Mean nearest-neighbour distance and work function of films that contain iridium

For this report, 7 films that contain iridium were studied. Their mean nearest-neighbour distance and work function, as calculated with r2SCAN+rVV10 in the unnamed code, are shown in the table.

| crystal | crystal structure | film | mean nearest-neighbour distance (Å) | work function (eV) |
|---|---|---|---|---|
| NiIrSn4(101) | P4/mmm | 14.5 Å | 2.678 | 4.434 |
| Al4CoIr2(0001) | R-3m | 13.3 Å | 2.481 | 4.565 |
| Ni2PdIrSi4(010) | – | 12 Å, Pd at the surface | 2.324 | 4.329 |
| Ni2PtIrSi4(010) | – | 12 Å, Pt at the surface | 2.316 | 4.725 |
| NiIrSi2(010) | – | 12 Å, Ir at the surface | 2.307 | 4.797 |
| CoNi2IrSi4(010) | – | 12 Å, Co at the surface | 2.276 | 4.577 |
| IrO2(100) | rutile | 11.3 Å | 1.944 | 6.168 |

In most cases, a crystal with a larger work function has a smaller mean nearest-neighbour distance. An exception is NiIrSn4(101): its work function is larger than that of Ni2PdIrSi4(010) (4.434 eV against 4.329 eV), yet its mean nearest-neighbour distance is larger (2.678 Å against 2.324 Å). The mean nearest-neighbour distance ranges from 1.944 Å for IrO2(100) up to 2.678 Å for NiIrSn4(101).